### Calculated formation energy, mean nearest-neighbour distance and effective hole mass of crystals of four elements

This table summarises the formation energy, mean nearest-neighbour distance and effective hole mass of 8 crystals of four elements. Each value comes from a PBE calculation run in VASP.

| crystal | structure | formation energy (eV/atom) | mean nearest-neighbour distance (Å) | hole mass (mₑ) |
|---|---|---|---|---|
| La2ScInO6 | R3 | -3.0094 | 2.1781 | 1.935 |
| HfTi2Sn3O9 | P4mm | -2.3634 | 2.0074 | 0.547 |
| Sr2Zr2Se3O3 | Pmmm | -2.1519 | 2.4779 | 0.515 |
| Ti2InAgO6 | I-42m | -2.0812 | 2.0531 | 2.209 |
| Y2Sc3Al3N8 | Cm | -1.4146 | 2.0786 | 2.536 |
| MgPb4Se4S | I4mm | -0.6573 | 2.8558 | 0.276 |
| Al2Ag2TeSe3 | C2 | -0.5483 | 2.5170 | 0.308 |
| Al3InSb2As2 | Cmm2 | -0.2502 | 2.5868 | 0.136 |

The formation energy ranges from -3.0094 eV/atom for La2ScInO6 to -0.2502 eV/atom for Al3InSb2As2. Sorting the table by formation energy shows the mean nearest-neighbour distance generally increasing as well, with some exceptions. The tendency does not hold for Ti2InAgO6 and La2ScInO6. The formation energy is -2.0812 eV/atom for Ti2InAgO6 and -3.0094 eV/atom for La2ScInO6, while the mean nearest-neighbour distance is 2.0531 Å and 2.1781 Å respectively, so the mean nearest-neighbour distance of Ti2InAgO6 is smaller. Averaged over the 4 crystals that contain oxygen, the formation energy is -2.4015 eV/atom. The remaining crystals average -0.7176 eV/atom.

The calculations cannot confirm that all of these crystals can be made. Some have so far been described only on paper.